The following table reports calculated surface energy and mean nearest-neighbour distance for 10 films that contain gallium, obtained with SevenNet-l3i5 in SevenNet.

```
crystal,crystal structure,film,surface energy (J/m²),mean nearest-neighbour distance (Å)
Al2Ga2PN3(110),Fmm2,11.9 Å,1.3,1.93
GaP(11-20),wurtzite,3.9 Å,0.5,2.31
Ga5AsP4(010),Cm,5.8 Å,0.7,2.36
Ga2Ge2O7(001),C2/c,13.9 Å,0.8,1.78
LiGaAg2(110),Heusler,6.8 Å,0.7,2.72
AlGaInN3(100),P2_1,9.8 Å,1.4,1.94
GaCuSe2(110),I-42d,6.0 Å,0.3,2.39
GaAgSe2(110),I-42d,8.4 Å,0.3,2.45
AlGaAg2O4(11-20),P-3m1,7.4 Å,0.9,1.94
GaAs(110),zinc blende,8.2 Å,0.5,2.46
```

Of all entries, the mean nearest-neighbour distance is largest for LiGaAg2(110), at 2.72 Å, and smallest for Ga2Ge2O7(001), at 1.78 Å. A larger mean nearest-neighbour distance is, for most of the crystals, accompanied by a lower surface energy. Comparing LiGaAg2(110) and GaCuSe2(110) shows a deviation from this behaviour, since LiGaAg2(110) combines a larger mean nearest-neighbour distance (2.72 Å against 2.39 Å) with a surface energy that is higher (0.7 J/m² against 0.3 J/m²).